Distance to the site's neighbours and change in volume per atom in a set of point defects in crystals that contain hafnium

The table below lists the distance to the site's neighbours and change in volume per atom of 8 point defects in crystals that contain hafnium, as calculated with r2SCAN in the unnamed code.

| crystal | crystal structure | defect | mean distance to neighbours (Å) | change in volume (%) |
|---|---|---|---|---|
| Hf5Ge3 | P6_3/mcm | 10% Ti | 2.7605 | -1.806 |
| ZrHfMo4 | F-43m | 25% W | 2.6870 | 0.363 |
| HfNi2Si2 | I4/mmm | Sn-doped, cell of 25 atoms | 2.4567 | 3.418 |
| ZrHf2CN2 | P3m1 | Bi-doped, cell of 24 atoms | 2.4547 | 3.328 |
| HfTi4N4 | I4/m | Pb-doped, cell of 36 atoms | 2.4078 | 2.770 |
| Hf4Ti3N7 | R-3m | 3.57% O | 2.2877 | 0.124 |
| HfN | rock salt | C-doped, cell of 32 atoms | 2.2427 | 0.487 |
| Ba2ZrHfO6 | P4/mmm | 16.7% F | 2.2188 | 2.017 |

Of the crystals listed, Hf5Ge3 with 10% Ti has the largest distance to the site's neighbours, 2.7605 Å, and Ba2ZrHfO6 with 16.7% F the smallest, 2.2188 Å. In this table, the distance to the site's neighbours and the change in volume per atom show no clear relation. The 4 crystals that contain nitrogen have a mean distance to the site's neighbours of 2.3482 Å, while the others have one of 2.5307 Å.